### Computed maximum atomic spin moments for crystals of space group Amm2

The table lists the maximum atomic spin moments of 14 crystals of space group Amm2, calculated with PBE in Quantum ESPRESSO. Mean atomic masses are obtained from the chemical formula, not from the calculations.

<table>
<tr><th>crystal</th><th>max. spin moment of an atom (μB)</th><th>mean atomic mass (u)</th></tr>
<tr><td>Be3CuO4</td><td>0.579</td><td>19.3</td></tr>
<tr><td>Mn2AsPO8</td><td>3.177</td><td>28.6</td></tr>
<tr><td>CoCuC2</td><td>1.009</td><td>36.6</td></tr>
<tr><td>Al3CoCuRu</td><td>0.432</td><td>50.7</td></tr>
<tr><td>Al4Co2NiPt</td><td>0.786</td><td>59.9</td></tr>
<tr><td>Hf2NbCr2MoN6</td><td>2.161</td><td>61.2</td></tr>
<tr><td>TiFeBi2O6</td><td>3.179</td><td>61.8</td></tr>
<tr><td>MnFeNi5Pd</td><td>3.366</td><td>63.8</td></tr>
<tr><td>MnFeCoPd</td><td>3.520</td><td>69.0</td></tr>
<tr><td>Zr2VPd3Si3</td><td>1.138</td><td>70.8</td></tr>
<tr><td>Fe2CoNiPd2</td><td>3.006</td><td>73.7</td></tr>
<tr><td>Ti2TaCo3Ge3</td><td>0.534</td><td>74.6</td></tr>
<tr><td>CoNi3Pd2</td><td>2.020</td><td>74.6</td></tr>
<tr><td>Zr2VIr3Si3</td><td>1.440</td><td>99.4</td></tr>
</table>

The largest maximum atomic spin moment belongs to MnFeCoPd (3.520 μB). The smallest belongs to Al3CoCuRu (0.432 μB). For these crystals, the mean atomic mass and the maximum atomic spin moment appear unrelated. Averaged over the 4 crystals that contain iron, the maximum atomic spin moment is 3.268 μB, compared with 1.328 μB for the rest. With nearly equal mean atomic mass, 73.7 u for Fe2CoNiPd2 and 74.6 u for Ti2TaCo3Ge3, the two crystals still differ clearly in maximum atomic spin moment, 3.006 μB compared with 0.534 μB.